Using SevenNet with SevenNet-l3i5, we calculated the elastic constant C12 and formation energy of 10 crystals that contain calcium. The table summarises these values.

```
crystal              C12 (GPa)  formation energy (eV/atom)
Ca2Ti2O5 (P4/mmm)          163                       −2.89
BaCaTi2O6 (P4mm)           113                       −3.09
Sr2CaTa3O9 (P4/mmm)        102                       −2.83
CaSn2PbO6 (P4/mmm)          84                       −1.71
SrCaSn2O6 (P4/mmm)          79                       −2.12
CaZnCdO3 (P3m1)             76                       −1.70
Ca3TiP2C (P-6m2)            67                       −0.48
Sr4CaO5 (I4/m)              47                       −2.76
SrCa2P2 (P-3m1)             34                       −1.13
BaCa4Si3 (P4/mmm)           27                       −0.42
```

Crystals with a higher formation energy mostly have a lower elastic constant C12, although this is a tendency rather than a strict rule. An exception appears with CaSn2PbO6 and Sr4CaO5. The elastic constant C12 of CaSn2PbO6 is higher (84 GPa, against 47 GPa for Sr4CaO5), even though CaSn2PbO6 has the higher formation energy (−1.71 eV/atom, against −2.76 eV/atom).

If we separate out the 7 crystals that contain oxygen, their formation energy averages −2.44 eV/atom. For the rest, the average is −0.68 eV/atom. The formation energy ranges from −3.09 eV/atom for BaCaTi2O6 up to −0.42 eV/atom for BaCa4Si3.

A word of caution: such calculations say nothing about whether all of these crystals can be made, and some of them exist only on paper.